## Crystals of space group P4mm: mean nearest-neighbour distance, elastic constant C33, elastic constant C12 and elastic constant C13

The table below lists the mean nearest-neighbour distance, elastic constant C33, elastic constant C12 and elastic constant C13 of 11 crystals of space group P4mm, calculated with PET-OMAD-S in UPET.

```
crystal	mean nearest-neighbour distance (Å)	C33 (GPa)	C12 (GPa)	C13 (GPa)
Hf3TiC2N2	2.181	554.2	176.1	93.08
Al3CoNiRu	2.493	310.8	154.9	119.06
MgZrOs2C4	1.775	277.8	154.5	161.85
Al3NiIrRu	2.530	340.2	147.3	125.59
Ti2CuRu	2.563	226.8	128.3	122.43
Ti2CuAg	2.661	172.6	123.4	99.20
Ga2InAsP2	2.493	99.1	62.7	31.59
ScAl2InN4	2.013	351.2	51.3	131.87
SrHg2AsP	2.738	57.0	20.6	27.84
SrCd2AsP	2.710	64.6	14.9	28.88
SrZn2AsP	2.557	75.4	13.3	34.73
```

Of all entries, Hf3TiC2N2 had the highest elastic constant C33 (554.2 GPa) and SrHg2AsP the lowest (57.0 GPa). Crystals with a larger mean nearest-neighbour distance generally had a lower elastic constant C33. The trend did not hold for Hf3TiC2N2 compared with MgZrOs2C4. Although Hf3TiC2N2 had the larger mean nearest-neighbour distance (2.181 Å versus 1.775 Å), its elastic constant C33 (554.2 GPa) was higher than that of MgZrOs2C4 (277.8 GPa). Comparing Ti2CuRu with Ga2InAsP2 gave one more exception. For Ti2CuRu, the mean nearest-neighbour distance was larger (2.563 Å as opposed to 2.493 Å), whereas the elastic constant C33 was higher (226.8 GPa as opposed to 99.1 GPa). In the series SrZn2AsP 75.4 GPa, SrCd2AsP 64.6 GPa, SrHg2AsP 57.0 GPa, where one element moved down a group, the elastic constant C33 fell at each step. No conclusion was drawn on whether all listed crystals could be made, since calculations of this kind did not address that, and some were hypothetical.